**Summary of minimum direct gap and effective electron mass for crystals of four elements**

Below are 8 crystals of four elements. Their minimum direct gap and effective electron mass were calculated using LDA as implemented in GPAW. The geometries used here come from an earlier relaxation with r2SCAN.

\begin{tabular}{lrr}
\hline
crystal & minimum direct gap (eV) & electron mass (mₑ) \\
\hline
Sc2Ge2Te3S2 (Cm) & 0.75 & 0.64 \\
MgHfIn2O6 (P-3m1) & 1.41 & 0.30 \\
SrTi2PbO6 (P4/mmm) & 1.99 & 0.61 \\
NaTi2BiO6 (P4/mmm) & 2.28 & 0.67 \\
BaHfSb2O8 (P-3m1) & 2.45 & 0.42 \\
Si6Ge3Sn3N16 (P1) & 2.65 & 0.36 \\
Sc2GaInO6 (R3) & 3.21 & 0.43 \\
LaLuY2O6 (Pm) & 3.91 & 1.14 \\
\hline
\end{tabular}

Of these crystals, LaLuY2O6 has the largest minimum direct gap, at 3.91 eV, whilst Sc2Ge2Te3S2 has the smallest minimum direct gap, at 0.75 eV. The values give no clear sign that minimum direct gap and effective electron mass are connected in this set.